Computed values for crystals that contain fluorine: band gaps

Using AM05 as implemented in SIESTA, the band gaps were computed for 14 crystals that contain fluorine. The table summarizes these values. Before these calculations, the structures had been relaxed with PBEsol. While the other quantities were calculated, the mean atomic mass is obtained simply from the formula.

```
crystal,band gap (eV),mean atomic mass (u)
Na2PF (P3),0.000,24
FeCuPt2F12 (P-1),0.000,46
Ba6In2NF (Fm-3m),0.000,109
Ba2Mn2Se2OF2 (I4/mmm),0.000,66
LiAgF2 (Cm),0.946,38
SrMnF6 (R-3m),2.033,32
BaSrMn2F12 (R-3m),2.074,35
AgBiF4 (Pmn2_1),2.142,65
AgAsF4 (Pmn2_1),2.143,43
AgSbF4 (Pmn2_1),2.356,51
HfNF (half-Heusler),3.854,70
BaAlGaO3F2 (P-62c),4.108,40
RbKAs2F12 (P-1),5.128,31
CsKAs2F12 (P-1),5.198,34
```

The band gap does not change in one direction along the series AgAsF4 2.143 eV, AgSbF4 2.356 eV, AgBiF4 2.142 eV, even though only one element is replaced by the next one down its group. Sorting the crystals by band gap reveals no consistent pattern in their mean atomic mass. Of the crystals listed, 3 contain arsenic. Their mean band gap is 4.156 eV, while the mean for all others is 1.592 eV. Measured band gaps are usually larger than those calculated with AM05.